### Results on band gaps for crystals of space group Cm that contain nitrogen

So far, 11 crystals of space group Cm that contain nitrogen have been calculated with TPSS in VASP 6.6.1, and their band gaps are listed in the table. As input, the calculations used structures previously relaxed with PBEsol. Unlike the other columns, the mean atomic mass comes from the formula and not from the calculations.

| crystal | mean atomic mass (u) | band gap (eV) |
|---|---|---|
| AlBPN | 20.69 | 0.0 |
| GaBPN | 31.38 | 0.0 |
| YSc5InN7 | 37.61 | 0.4 |
| YSc4InN6 | 38.97 | 0.5 |
| Sc4GaInN6 | 37.37 | 1.0 |
| B3PN2 | 15.24 | 1.1 |
| Sc4InBN6 | 32.46 | 1.3 |
| Y3Ga2InN6 | 50.42 | 1.6 |
| MgAl4SnN6 | 27.92 | 2.4 |
| ScAl4InN6 | 29.31 | 2.9 |
| MgHfAl4N6 | 32.90 | 3.7 |

Although Sc4InBN6 and MgHfAl4N6 have nearly the same mean atomic mass (32.46 u and 32.90 u), their band gaps differ clearly, at 1.3 eV and 3.7 eV. As far as this table goes, knowing the mean atomic mass says little about the band gap. Taking the 4 crystals that contain aluminium separately, their mean band gap is 2.2 eV, and that of the others 0.8 eV.